**Worked example: lattice parameter c, density and maximum atomic spin moment of crystals of space group P422**

The following table contains calculated values of lattice parameter c, density and maximum atomic spin moment for 7 crystals of space group P422. The calculations were carried out in VASP 6.6.1 with PBE.

```
crystal     c (Å)  density (g/cm³)  max. spin moment of an atom (μB)
Mn2In8CuAg  5.731             7.73                             3.284
Mn2ZnIn8Cu  5.535             7.58                             3.223
Mn2In8NiCu  5.683             7.81                             3.006
HfTi2MoO8   4.900             6.70                             1.590
HfTi2VO8    4.841             6.25                             1.048
TaVTe8      6.907             6.97                             0.647
TaVSe8      6.409             6.37                             0.433
```

The smallest maximum atomic spin moment in this set, 0.433 μB, belongs to TaVSe8, and the largest maximum atomic spin moment, 3.284 μB, belongs to Mn2In8CuAg. When the crystals are compared in pairs, the one with the higher density usually also has the larger maximum atomic spin moment. Not all crystals follow the trend, as Mn2In8NiCu and Mn2In8CuAg show. The density is higher for Mn2In8NiCu (7.81 g/cm³ versus 7.73 g/cm³), but the maximum atomic spin moment of Mn2In8NiCu, 3.006 μB, is smaller than that of Mn2In8CuAg, 3.284 μB. When the mean maximum atomic spin moment is taken separately, 3.171 μB is obtained for the 3 crystals that contain indium and 0.929 μB for the others.

Measured volumes are usually slightly smaller than those from PBE, which means that the calculated densities are slightly too low.